Exercise: formation energy, volume per atom and density for a set of crystals of space group Pmc2_1

Consider the following 17 crystals of space group Pmc2_1. Their formation energy, volume per atom and density were calculated using the unnamed plane-wave code at the r2SCAN level, and the results are given in the table. Unlike the other columns, the mean atomic mass needs no calculation beyond the formula itself.

```
crystal       formation energy (eV/atom)  volume per atom (Å³)  density (g/cm³)  mean atomic mass (u)
AlBN2                            -1.2103                 8.043              3.4                    16
ScBN2                            -1.1895                 9.661              3.6                    21
WMoN2                            -0.4037                10.118             12.6                    77
InCuSnO4                         -1.4509                12.572              6.8                    52
Ni2SiGe                          -0.3496                12.595              7.2                    55
Ni3PdSi4                         -0.4614                12.646              6.5                    49
InAuSnO4                         -1.2686                13.232              8.9                    71
CaAlNO                           -2.2203                13.309              3.0                    24
Nb2SiC                           -0.2553                14.218              6.6                    56
PtIrSi2                          -0.7771                14.632             12.6                   111
Zr2WMoSi4Ge4                     -0.1861                15.682              7.6                    72
Pt2SiGe                          -0.5654                15.783             12.9                   123
PdIrGe2                          -0.4151                15.850             11.6                   111
HfMoO5                           -2.5573                16.920              5.0                    51
HfTiPb2N4                        -0.8030                16.987              8.5                    87
GaAlP2                           -0.6266                20.425              3.2                    40
GaInSbAs                         -0.2709                28.632              5.5                    95
```

Looking down the density column, the values run from 3.0 g/cm³ for CaAlNO up to 12.9 g/cm³ for Pt2SiGe. Crystals with a higher density tend, on the whole, to have a higher mean atomic mass as well. Compare Ni2SiGe with GaInSbAs: Ni2SiGe has the higher density, 7.2 g/cm³ as against 5.5 g/cm³, and yet its mean atomic mass (55 u) is lower than that of GaInSbAs (95 u). The atoms of GaInSbAs take up more room than those of Ni2SiGe, at 28.632 Å³ against 12.595 Å³. Because density is the mean atomic mass divided by the volume per atom, that is the whole reason GaInSbAs is the less dense, even though its atoms are heavier. Taking the 3 crystals that contain aluminium on their own, we find a mean density of 3.2 g/cm³. For the remainder the mean is 8.3 g/cm³.